Calculated formation energy and density of crystals that contain indium

We report calculated formation energy and density for 7 crystals that contain indium. Calculations used PET-OMAD-S in UPET 0.3.1.

```json
[
  {"crystal": "ScAlGaInN4", "structure": "P1", "formation energy (eV/atom)": -0.925, "density (g/cm³)": 5.10},
  {"crystal": "AlInTl2Se4", "structure": "I-42m", "formation energy (eV/atom)": -0.597, "density (g/cm³)": 6.85},
  {"crystal": "InGeBiSe4", "structure": "I-4m2", "formation energy (eV/atom)": -0.262, "density (g/cm³)": 6.72},
  {"crystal": "AlGaIn2As4", "structure": "Cm", "formation energy (eV/atom)": -0.259, "density (g/cm³)": 5.10},
  {"crystal": "SrAl2InSb", "structure": "P3m1", "formation energy (eV/atom)": -0.204, "density (g/cm³)": 4.58},
  {"crystal": "In6AsP5", "structure": "R3", "formation energy (eV/atom)": -0.198, "density (g/cm³)": 4.92},
  {"crystal": "InB2PN2", "structure": "P3m1", "formation energy (eV/atom)": -0.007, "density (g/cm³)": 4.93}
]
```

A higher density is mostly accompanied by a lower formation energy. Compared with SrAl2InSb, InB2PN2 has a higher density (4.93 g/cm³ against 4.58 g/cm³), while its formation energy is higher (-0.007 eV/atom against -0.204 eV/atom). The 4 crystals that contain aluminium have a mean formation energy of -0.496 eV/atom, against -0.156 eV/atom for the remainder. Among the listed crystals, formation energy is highest for InB2PN2 (-0.007 eV/atom) and lowest for ScAlGaInN4 (-0.925 eV/atom).